## The transverse speed of sound and elastic constant C12 of crystals of space group R3m

Here we collect the transverse speed of sound and elastic constant C12 of 17 crystals of space group R3m. Every value was calculated with PET-OMAD-S+D3(BJ), using UPET.

```
crystal     transverse speed of sound (km/s)  C12 (GPa)
YAl2InN4                               4.591        141
Y2ScGaN4                               3.830        137
Sc2AlIn2N5                             4.314        136
ScAl2GaN4                              5.710        128
Sc2AlGa2N5                             5.276        126
Ga6InN7                                3.726        114
Si7SnC8                                6.197        105
MgSnN2                                 3.301         93
ZrSiC2                                 3.449         92
AlBAsN                                 4.544         87
YInB2N4                                3.247         81
Al5As2P3                               3.616         55
Al2AsP                                 3.497         55
Ga5In2P7                               2.919         52
AlIn4As5                               2.208         43
AsPTe2Se                               2.004         35
In5BiSb4                               1.771         29
```

A higher transverse speed of sound mostly goes with a higher elastic constant C12 here, although the trend is not strict. Not all crystals follow this pattern. The transverse speed of sound is higher for Si7SnC8 (6.197 km/s) than for Y2ScGaN4 (3.830 km/s), whereas the elastic constant C12 of Si7SnC8 (105 GPa) is lower than that of Y2ScGaN4 (137 GPa).